### Calculated longitudinal speed of sound, formation energy and elastic constant C33 of crystals that contain yttrium

For 13 crystals that contain yttrium we give the longitudinal speed of sound, formation energy and elastic constant C33. All values were computed with PET-OMAD-S using UPET.

| crystal | longitudinal speed of sound (km/s) | formation energy (eV/atom) | C33 (GPa) |
|---|---|---|---|
| LuYAl6 (P4/mmm) | 5.53 | -0.409 | 135.6 |
| YMg2AsC (P4mm) | 5.94 | -0.485 | 78.0 |
| YAl2In2N5 (I-4m2) | 6.37 | -0.801 | 197.7 |
| YZr3B8 (P6/mmm) | 8.89 | -0.970 | 375.0 |
| LuYBiAs (R3m) | 3.37 | -1.089 | 88.6 |
| Y2Al2GaN5 (R3m) | 6.66 | -1.120 | 312.3 |
| YSc3As4 (R-3m) | 5.39 | -1.451 | 133.4 |
| YSc2GaN4 (R3m) | 7.50 | -1.505 | 374.4 |
| YSc2Al2N5 (R3m) | 9.00 | -1.633 | 460.0 |
| YSc3Al3N7 (R3m) | 9.38 | -1.636 | 479.4 |
| YScN2 (P3m1) | 6.86 | -1.792 | 207.7 |
| YSc4N5 (I4/mmm) | 9.11 | -2.011 | 404.9 |
| YSc4N5 (R-3m) | 9.14 | -2.025 | 407.7 |

Of all the entries, LuYAl6 has the highest formation energy, at -0.409 eV/atom. The lowest is that of YSc4N5 (R-3m), at -2.025 eV/atom. On the whole, the formation energy is lower where the longitudinal speed of sound is higher. The tendency does not hold for YMg2AsC and LuYBiAs. Although YMg2AsC has the higher longitudinal speed of sound of the two (5.94 km/s, 3.37 km/s), its formation energy of -0.485 eV/atom is higher than the -1.089 eV/atom of LuYBiAs. A similar longitudinal speed of sound need not mean a similar formation energy: YZr3B8 and YSc2Al2N5 have longitudinal speeds of sound of 8.89 km/s and 9.00 km/s but formation energies of -0.970 eV/atom and -1.633 eV/atom.